## The densities of states near the Fermi level of crystals of four elements

For 8 crystals of four elements, the densities of states near the Fermi level were computed with AM05+SOC in VASP, and the results appear in the table. The atomic positions and cells came from an earlier relaxation with r2SCAN. No calculation was needed for the mean atomic mass, which followed from each formula.

| crystal | DOS within 0.2 eV of the Fermi level (states/eV per atom) | mean atomic mass (u) |
|---|---|---|
| ScTaZnPt (P4mm) | 0.72 | 121.59 |
| LuTaZnPt (P4mm) | 0.71 | 154.09 |
| V3WSi2C2 (P3m1) | 0.60 | 52.11 |
| V3Ga2WC2 (P3m1) | 0.57 | 62.52 |
| V3Al2WC2 (P3m1) | 0.55 | 51.83 |
| AlSb3PN3 (P3m1) | 0.13 | 58.16 |
| AlIn3PN3 (P3m1) | 0.09 | 55.55 |
| AlGa3PN3 (P3m1) | 0.05 | 38.64 |

Broadly, the crystals with the higher densities of states near the Fermi level were also those with the higher mean atomic masses. One exception was V3WSi2C2 compared with AlSb3PN3. Its density of states near the Fermi level was higher, at 0.60 states/eV per atom versus 0.13 states/eV per atom, but its mean atomic mass, at 52.11 u, was lower than the 58.16 u of AlSb3PN3. No crystal in the table exceeded the density of states near the Fermi level of ScTaZnPt, which came to 0.72 states/eV per atom, and none fell below the 0.05 states/eV per atom of AlGa3PN3.